### Surface energy, electron affinity, mean nearest-neighbour distance and minimum direct gap of films with (100) faces

Data: surface energy, electron affinity, mean nearest-neighbour distance and minimum direct gap of 9 films with (100) faces, each value calculated in VASP 6.6.1 with PBEsol.

```
crystal	crystal structure	film	surface energy (J/m²)	electron affinity (eV)	mean nearest-neighbour distance (Å)	minimum direct gap (eV)
ZrO2(100)	P4_2/nmc	10.8 Å	1.2	2.372	2.0299	3.442
BaZnAsF(100)	P4/nmm	4.2 Å	0.6	2.881	2.4842	1.055
ZnCl2(100)	Pna2_1	6.4 Å	0.1	3.024	2.2428	4.397
MgSiO3(100)	C2/m	15.5 Å	1.1	3.287	1.7751	3.293
Zn5Se4S(100)	I-4m2	4.0 Å	0.4	3.345	2.3308	2.425
Al2GaSb3(100)	Imm2	8.7 Å	0.6	4.161	2.6524	0.748
LaAlTe3(100)	I-4m2	4.4 Å	0.4	4.165	2.7763	0.479
CdCu2GeSe4(100)	I-42m	8.6 Å	0.7	4.759	2.3455	0.762
CdSeO4(100)	Pmn2_1	9.9 Å	0.4	5.812	1.7602	2.381
```

In most cases, a crystal whose minimum direct gap is larger has a smaller mean nearest-neighbour distance. ZnCl2(100) and CdSeO4(100) run against this tendency. ZnCl2(100) has the larger minimum direct gap, 4.397 eV against 2.381 eV, but its mean nearest-neighbour distance, 2.2428 Å, is larger than the 1.7602 Å of CdSeO4(100). The largest minimum direct gap belongs to ZnCl2(100) (4.397 eV), the smallest minimum direct gap to LaAlTe3(100) (0.479 eV).